Below are the maximum gap near the Fermi level, maximum atomic spin moment and defect formation energy of 8 zirconium vacancies. All values were calculated with PBEsol in Quantum ESPRESSO.

```
crystal    crystal structure                                                               defect  max. gap near the Fermi level (eV)  max. spin moment of an atom (μB)  defect formation energy (eV)
BaZrO3      cubic perovskite                                         Zr vacancy, cell of 34 atoms                                3.43                             0.391                         16.98
Zr2HfTiO8              I-42m                                         Zr vacancy, cell of 23 atoms                                2.98                             0.432                         16.63
Zr3TiO8                I-42m                           Zr vacancy (8-fold site), cell of 23 atoms                                2.82                             0.488                         16.68
Zr3GeO8                I-42m                           Zr vacancy (4-fold site), cell of 23 atoms                                3.73                             0.547                         16.81
Zr2HfSiO8                I-4                           Zr vacancy (4-fold site), cell of 23 atoms                                3.67                             0.585                         16.47
Mg2ZrO4                 Imma                                         Zr vacancy, cell of 27 atoms                                3.21                             0.657                         15.91
ZrHfO4                    Pc                                         Zr vacancy, cell of 23 atoms                                3.71                             0.805                         16.27
ZrTiO4                 I-4m2  Zr vacancy, −1% biaxial strain in the (001) plane, cell of 29 atoms                                2.23                             0.860                         16.43
```

The maximum gap near the Fermi level does not follow the defect formation energy in any clear way for these crystals. The largest maximum gap near the Fermi level belongs to the Zr vacancy in Zr3GeO8, at 3.73 eV, while the Zr vacancy in ZrTiO4 has the smallest, at 2.23 eV.

All defects are neutral. Their energies refer to atoms exchanged with the pure elements.